Each row of the table below is one of 14 point defects in crystals that contain platinum. The columns give the distance to the site's neighbours and density of states near the Fermi level, which we calculated with PBE in VASP.

```
crystal     crystal structure                                           defect  mean distance to neighbours (Å)  DOS within 0.4 eV of the Fermi level (states/eV per atom)
CoPtO2                   R-3m                                           25% Cu                           1.9980                                                       0.45
GaPt                    P2_13                       Si-doped, cell of 32 atoms                           2.5810                                                       0.18
TiNiPt2Si4                 Pm                                         6.25% Al                           2.5930                                                       0.51
Hg4Pt                   Im-3m                                           25% Mg                           2.6595                                                       0.21
Pt2Ru3                 I4/mmm  10% Pd, −0.8% biaxial strain in the (001) plane                           2.7759                                                       1.11
AlCuPt2                P4/mmm                                         12.5% Ag                           2.7797                                                       0.22
PdPtSi2                Pmn2_1                                         12.5% Sb                           2.7849                                                       0.32
Pt3W                   I4/mmm                                           20% Re                           2.7979                                                       0.70
NbAl3Pt2               Pmc2_1                       Ga-doped, cell of 24 atoms                           2.8155                                                       0.46
PtSn4                    Ccce                                         16.7% Pd                           2.8345                                                       0.40
LiMg2Pt                  R-3m    25% Pd, +2% biaxial strain in the (111) plane                           2.8345                                                       0.37
PtIr6                    R-3m                                         16.7% In                           2.8380                                                       1.04
PtSi                     Pnma                                           25% Sb                           2.8572                                                       0.32
PtBi2                    Pa-3                                           25% Zn                           2.9037                                                       0.51
```

Of all the crystals, PtBi2 with 25% Zn had the largest distance to the site's neighbours (2.9037 Å), while CoPtO2 with 25% Cu had the smallest (1.9980 Å). In this set of crystals, the density of states near the Fermi level told us little about the distance to the site's neighbours. We saw no clear pattern between them.